For 12 crystals with the rock-salt structure, the density and lattice parameter a given here were obtained from calculations with PBEsol+D3(BJ), performed in VASP. The column for mean atomic mass is derived from the composition of each crystal rather than from the calculations.

```
crystal  density (g/cm³)  mean atomic mass (u)  a (Å)
AlN                  4.2                  20.5   4.02
GaN                  7.5                  41.9   4.19
TiC                  5.2                  29.9   4.26
TaN                 15.7                  97.5   4.35
HfC                 13.2                  95.3   4.58
ZrC                  6.9                  51.6   4.64
ZrB                  6.0                  51.0   4.82
MnS                  5.0                  43.5   4.87
CdSe                 7.4                  95.7   5.57
EuS                  6.8                  92.0   5.63
NaI                  4.1                  74.9   6.26
PbTe                 8.7                 167.4   6.35
```

- The values of the density span the interval between 4.1 g/cm³, found for NaI, and 15.7 g/cm³, found for TaN.
- The table shows a tendency for the density to increase along with the mean atomic mass, such that crystals with a higher mean atomic mass mostly have a higher density.
- NaI and GaN do not follow the tendency. The mean atomic mass is 74.9 u for NaI and 41.9 u for GaN, so higher for NaI, while the density of NaI (4.1 g/cm³) is lower than that of GaN (7.5 g/cm³).
- The lower density of NaI compared with GaN, despite its heavier atoms, follows from its greater volume per atom, 30.62 Å³ as opposed to 9.22 Å³. Density being mean atomic mass over volume per atom, the additional space more than compensates for the greater mass.
- Although the mean atomic mass of TaN (97.5 u) is close to that of CdSe (95.7 u), the two crystals differ markedly in density: 15.7 g/cm³ against 7.4 g/cm³.
- For the crystals TiC 5.2 g/cm³, ZrC 6.9 g/cm³, HfC 13.2 g/cm³, related by substitution of one element down a group of the periodic table, each step brings an increase in the density.